A table of films that contain gallium with their ionisation energy, minimum direct gap and electron affinity

In this exercise we examine 12 films that contain gallium. The table reports their ionisation energy, minimum direct gap and electron affinity, each calculated with PBEsol as implemented in ABINIT 10.8.3.

```
crystal,crystal structure,film,ionisation energy (eV),minimum direct gap (eV),electron affinity (eV)
AlGaSbP(11-20),P3m1,6.1 Å,5.063,0.746,4.681
Ga3As2P(11-20),P3m1,7.9 Å,5.082,1.447,4.110
Ga5As3P2(11-20),R3m,7.9 Å,5.109,1.527,4.130
Ga5As2P3(11-20),R3m,7.8 Å,5.189,1.518,4.167
Al2GaAs3(100),I-4m2,10.0 Å,5.210,1.209,4.528
Ga3InP4(010),Cm,9.8 Å,5.275,1.286,4.367
GaP(11-20),wurtzite,15.3 Å,5.276,1.625,3.961
AlGa5P6(010),Cm,17.3 Å,5.381,1.458,4.433
GaAl3N4(010),Cm,4.7 Å,5.488,1.836,3.652
GaInP2(11-20),R3m,4.0 Å,5.519,1.976,3.737
Al4GaAsP4(010),Cm,3.9 Å,5.854,2.159,3.849
ScGaO3(100),C2/m,6.3 Å,6.670,3.681,2.990
```

A larger electron affinity is generally accompanied by a smaller minimum direct gap in this table. One exception is Ga5As2P3(11-20). Its electron affinity of 4.167 eV exceeds the 4.110 eV of Ga3As2P(11-20), while its minimum direct gap, at 1.518 eV, is larger than that of Ga3As2P(11-20), at 1.447 eV. Of the crystals in the table, ScGaO3(100) has the largest minimum direct gap, at 3.681 eV, and AlGaSbP(11-20) the smallest, at 0.746 eV. Grouping the table, we obtain a mean minimum direct gap of 1.527 eV for the 9 crystals that contain phosphorus and of 2.242 eV for all others.